Listed are 7 bismuth vacancies together with their maximum gap near the Fermi level and defect formation energy. The numbers come from calculations with PBE+D3(BJ), run in Quantum ESPRESSO 7.5.

```
crystal	crystal structure	defect	max. gap near the Fermi level (eV)	defect formation energy (eV)
Bi2Te2Se	R-3m	Bi vacancy, cell of 34 atoms	0.397	2.726
BiSeBr	Pnma	Bi vacancy, cell of 23 atoms	0.785	2.909
BiSbTe3	R-3m	Bi vacancy, cell of 29 atoms	0.271	2.309
Bi4Te3Se3	Pm	Bi vacancy (site 6 of 8), cell of 39 atoms	0.289	2.217
BiTe	P-3m1	Bi vacancy (site 1 of 3), cell of 35 atoms	0.287	1.816
BiSeI	Pnma	Bi vacancy, cell of 23 atoms	0.420	2.780
Bi3SbTe6	R3m	Bi vacancy (site 3 of 3), cell of 29 atoms	0.462	2.424
```

Of all entries, the Bi vacancy in BiSeBr has the highest defect formation energy (2.909 eV) and the Bi vacancy in BiTe has the lowest defect formation energy (1.816 eV). By and large, the defect formation energy and the maximum gap near the Fermi level rise together here: where the defect formation energy is higher, the maximum gap near the Fermi level is usually larger too. Compare the Bi vacancy in Bi2Te2Se with the Bi vacancy in Bi3SbTe6. The defect formation energy is 2.726 eV for the Bi vacancy in Bi2Te2Se and 2.424 eV for the Bi vacancy in Bi3SbTe6, so the Bi vacancy in Bi2Te2Se has the higher defect formation energy. Even so, its maximum gap near the Fermi level is smaller: 0.397 eV against 0.462 eV. The defects are neutral, and their energies are for atoms exchanged with the pure elements.